## Volume per atom, Fermi velocity, formation energy and density of crystals that contain cobalt: calculated values

The following table covers 8 crystals that contain cobalt. The volume per atom, Fermi velocity, formation energy and density given there were calculated in CP2K with LDA.

| crystal | structure | volume per atom (Å³) | mean Fermi velocity (×10⁵ m/s) | formation energy (eV/atom) | density (g/cm³) |
|---|---|---|---|---|---|
| CoGe | zinc blende | 16.90 | 5.245 | 0.557 | 6.46 |
| TiCo2Bi | Heusler | 13.94 | 1.536 | 0.105 | 11.16 |
| CoTe | NiAs type | 16.78 | 3.545 | 0.012 | 9.23 |
| Co2BiP | P-6m2 | 14.68 | 4.548 | −0.085 | 10.12 |
| CoBN2 | P-6m2 | 10.21 | 5.541 | −0.113 | 3.97 |
| Co2SbP | P-6m2 | 13.78 | 4.180 | −0.232 | 8.15 |
| Co2GeP | P-6m2 | 12.04 | 5.223 | −0.408 | 7.63 |
| Co2AsP | P-6m2 | 12.15 | 4.898 | −0.438 | 7.64 |

The Fermi velocity is highest for CoBN2 and lowest for TiCo2Bi, at 5.541 ×10⁵ m/s and 1.536 ×10⁵ m/s. There is a general tendency for the density to be lower where the Fermi velocity is higher. An exception can be seen in Co2BiP, whose Fermi velocity (4.548 ×10⁵ m/s) is higher than that of CoTe (3.545 ×10⁵ m/s), while its density (10.12 g/cm³) is higher than that of CoTe (9.23 g/cm³). For Co2AsP 4.898 ×10⁵ m/s, Co2SbP 4.180 ×10⁵ m/s, Co2BiP 4.548 ×10⁵ m/s, in which one element is replaced by the next one down its group, the Fermi velocity follows no consistent direction.